# Notes on minimum optical phonon frequency, formation energy, volume per atom and maximum zone-centre phonon frequency without LO shift of crystals of space group Imm2

This table holds the minimum optical phonon frequency, formation energy, volume per atom and maximum zone-centre phonon frequency without LO shift of 13 crystals of space group Imm2, calculated with PET-OMAD-S in UPET.

| crystal | min. optical phonon at Γ (cm⁻¹) | formation energy (eV/atom) | volume per atom (Å³) | max. phonon at Γ, no LO shift (cm⁻¹) |
|---|---|---|---|---|
| Ti2Ta2NbC5 | 111 | -0.823 | 10.556 | 658 |
| HfTaNbC3 | 130 | -0.815 | 11.337 | 648 |
| Hf2Ta2NbC5 | 103 | -0.845 | 11.416 | 649 |
| YSc3InN5 | 104 | -1.556 | 12.066 | 614 |
| YScInN3 | 122 | -1.225 | 12.691 | 534 |
| Hf3Pb3N8 | 36 | -0.356 | 14.167 | 735 |
| In2B3P5 | 75 | -0.060 | 15.995 | 686 |
| Al2AsP | 100 | -0.101 | 17.171 | 283 |
| MgCd2S3 | 51 | -0.896 | 23.955 | 337 |
| ZnCd4Se2S3 | 35 | -0.627 | 24.742 | 305 |
| Cd2HgS3 | 33 | -0.482 | 24.916 | 288 |
| K2TiBr2Cl4 | -31 | -1.757 | 27.319 | 338 |
| Hg5TeSe4 | 14 | -0.183 | 29.914 | 172 |

I get the largest volume per atom for Hg5TeSe4, at 29.914 Å³, and the smallest volume per atom for Ti2Ta2NbC5, at 10.556 Å³. Sorting by minimum optical phonon frequency roughly reverses the order by volume per atom, since higher minimum optical phonon frequencies tend to come with smaller volumes per atom.

An exception is YScInN3: its minimum optical phonon frequency is higher than that of Hf2Ta2NbC5 (122 cm⁻¹ against 103 cm⁻¹), yet its volume per atom is larger (12.691 Å³ against 11.416 Å³). Averaged over the 3 crystals that contain niobium, the volume per atom is 11.103 Å³. For the rest it is 20.294 Å³. Where the table shows a phonon frequency below zero, the frequency is in fact imaginary, so the structure would not stay in this form.